Here 13 crystals of space group P-6m2 that contain tin are set side by side by their density, mean nearest-neighbour distance and density of states near the Fermi level. Every value was computed with PBEsol using VASP 6.6.1.

```
crystal	density (g/cm³)	mean nearest-neighbour distance (Å)	DOS within 0.2 eV of the Fermi level (states/eV per atom)
Ag3Au3Sn2	13.04	2.926	0.265
Au2PdSn	12.71	2.722	0.469
Ni2SnBi	10.43	2.561	0.543
Ni3Ag3Sn2	10.01	2.706	0.596
CoAg2Sn2	9.29	2.638	0.414
Ni4SiSn	8.73	2.371	0.574
Cu5Sn	8.69	2.544	0.332
In2Ni3Sn	8.65	2.604	0.514
Cr3Fe3Sn2	8.59	2.443	0.768
ZnCr4SnC2	7.46	2.149	0.942
SnSbF	7.15	2.776	0.472
Ti4AlSnC2	5.32	2.305	0.351
Sc2CuSnN4	5.19	2.061	0.432
```

There is a general trend linking the two properties. Crystals whose mean nearest-neighbour distance is larger mostly have a density that is higher too. SnSbF and Ni2SnBi go against the tendency: SnSbF has the larger mean nearest-neighbour distance of the two (2.776 Å against 2.561 Å), while its density is lower (7.15 g/cm³ against 10.43 g/cm³). The mean nearest-neighbour distance spans a range from 2.061 Å for Sc2CuSnN4 up to 2.926 Å for Ag3Au3Sn2.